For each of 9 crystals that contain indium, the table shows the mean nearest-neighbour distance, formation energy, density of states near the Fermi level and density. These are calculated values (PBE, VASP).

| crystal | structure | mean nearest-neighbour distance (Å) | formation energy (eV/atom) | DOS within 0.2 eV of the Fermi level (states/eV per atom) | density (g/cm³) |
|---|---|---|---|---|---|
| AlIn3Sb3N | Pmm2 | 2.585 | 0.12 | 0.211 | 5.418 |
| Mg2InTl | F-43m | 3.222 | 0.04 | 0.404 | 5.931 |
| AlInSbN | R3m | 2.175 | 0.02 | 0.243 | 5.174 |
| GaInO2 | Cmmm | 2.018 | -1.30 | 0.054 | 4.692 |
| InBSb2 | P3m1 | 2.459 | 0.44 | 0.271 | 5.779 |
| MgIn | P4/mmm | 3.189 | -0.10 | 0.410 | 4.899 |
| In3CuAg2Sn2 | Pm | 2.761 | 0.04 | 0.377 | 7.622 |
| LiLa2ZnIn2 | P-6m2 | 3.040 | -0.39 | 1.121 | 6.076 |
| In4BAs2N3 | R3m | 2.139 | 0.39 | 0.195 | 5.805 |

Crystals with a larger mean nearest-neighbour distance tend to have a higher density of states near the Fermi level as well. The tendency does not hold for Mg2InTl and LiLa2ZnIn2. With 3.222 Å, Mg2InTl has a larger mean nearest-neighbour distance than LiLa2ZnIn2 (3.040 Å), while its density of states near the Fermi level, 0.404 states/eV per atom, is lower than that of LiLa2ZnIn2 (1.121 states/eV per atom).